## Computed maximum atomic spin moment and band gap of selected crystals that contain caesium

The following table gives calculated maximum atomic spin moment and band gap for 8 crystals that contain caesium. The calculations used r2SCAN and were carried out with the unnamed code. Before the present calculations, each structure was relaxed with PBEsol. Mean atomic masses are derived from the formulas and do not depend on the calculations.

```
crystal      structure  max. spin moment of an atom (μB)  band gap (eV)  mean atomic mass (u)
CsErSe4         P4/nbm                              2.89            0.0                102.68
Cs4Fe2S5            Cm                              3.34            0.2                 73.06
Cs4Cr2S5            Cm                              2.58            0.8                 72.36
Cs3CeF6          Fm-3m                              0.93            0.9                 65.28
Cs2CrFeCl6        C2/m                              3.42            0.0                 58.64
Cs3Mn2CrF12       Amm2                              3.27            0.0                 43.81
CsCrF4           P-62m                              2.33            2.1                 43.48
Cs3V2CrF12        Amm2                              2.35            0.3                 43.37
```

As a tendency, the maximum atomic spin moment is smaller for crystals whose band gap is larger. The tendency does not hold for Cs4Fe2S5 and CsErSe4. Although the band gap of Cs4Fe2S5 is larger (0.2 eV compared with 0.0 eV), its maximum atomic spin moment, 3.34 μB, is larger than that of CsErSe4, 2.89 μB. For the 4 crystals that contain fluorine, the maximum atomic spin moment averages 2.22 μB. The other crystals average 3.06 μB.